Results for crystals of three elements: formation energy and transverse speed of sound

The table lists formation energy and transverse speed of sound for 12 crystals of three elements, calculated with LDA in CP2K.

| crystal | formation energy (eV/atom) | transverse speed of sound (km/s) |
|---|---|---|
| In2SbAs (P-4m2) | −0.1396 | 2.063 |
| Hg4TeSe3 (Pmm2) | −0.1798 | 1.325 |
| In3Sb2P (Imm2) | −0.1239 | 2.132 |
| InNiSb (half-Heusler) | −0.1300 | 2.087 |
| Ge3Te2S (I4/mmm) | −0.0865 | 2.717 |
| ScAlAs2 (P3m1) | −0.6218 | 1.949 |
| GaIn2Sb3 (I-4m2) | −0.1121 | 2.069 |
| Cd2SeS (Pmn2_1) | −0.5967 | 1.800 |
| ZnHg2Te3 (Imm2) | −0.2327 | 1.542 |
| RbCdBr3 (cubic perovskite) | −1.4896 | 1.754 |
| GaAlP2 (R3m) | −0.3383 | 3.980 |
| Al3P2N (P3m1) | −0.7108 | 4.480 |

No clear relation between formation energy and transverse speed of sound is seen in this table. The 3 crystals that contain phosphorus have a mean transverse speed of sound of 3.531 km/s. For the others the mean is 1.923 km/s.